This table holds formation energy and volume per atom for 6 crystals of space group Pnnm that contain aluminium. The calculations used PBE+U as implemented in VASP. The column with mean atomic mass needs no calculation. The formula fixes it.

| crystal | formation energy (eV/atom) | mean atomic mass (u) | volume per atom (Å³) |
|---|---|---|---|
| GdEr2Al2 | -0.31 | 109 | 25.7 |
| GdHo2Al2 | -0.31 | 108 | 25.9 |
| Na4Al2CoO6 | -2.04 | 23 | 15.2 |
| Al2Ni3O6 | -2.05 | 30 | 10.9 |
| Al2Fe3O6 | -2.24 | 29 | 11.9 |
| MgAl2Fe2O6 | -2.51 | 26 | 11.7 |

The volume per atom and the formation energy mostly go together: a larger volume per atom usually means a higher formation energy. Not all crystals follow this. Al2Fe3O6 has a larger volume per atom than Al2Ni3O6, 11.9 Å³ against 10.9 Å³. Its formation energy, -2.24 eV/atom, is still lower than the -2.05 eV/atom of Al2Ni3O6.